Elemental crystals, calculated Fermi velocity and maximum atomic spin moment

Fermi velocity and maximum atomic spin moment were calculated for 10 elemental crystals with PBE in FLEUR and are collected below. Input structures: relaxed with PBEsol.

| crystal | mean Fermi velocity (×10⁵ m/s) | max. spin moment of an atom (μB) |
|---|---|---|
| Gd (hcp) | 2.277 | 7.220 |
| Tb (hcp) | 0.859 | 5.895 |
| Co (bcc) | 3.333 | 1.774 |
| Co (I4/mmm) | 3.684 | 1.751 |
| Co (fcc) | 3.839 | 1.692 |
| Co (Cmcm) | 3.046 | 1.675 |
| Tm (hcp) | 0.343 | 1.211 |
| Ni (P6/mmm) | 1.612 | 0.678 |
| Ni (I4/mmm) | 3.304 | 0.621 |
| Ir (bcc) | 3.908 | 0.425 |

Fermi velocity versus maximum atomic spin moment: no discernible pattern. The highest Fermi velocity belongs to Ir (3.908 ×10⁵ m/s) and the lowest to Tm (0.343 ×10⁵ m/s). The 4 crystals that contain cobalt average 3.476 ×10⁵ m/s in Fermi velocity. The others average 2.050 ×10⁵ m/s.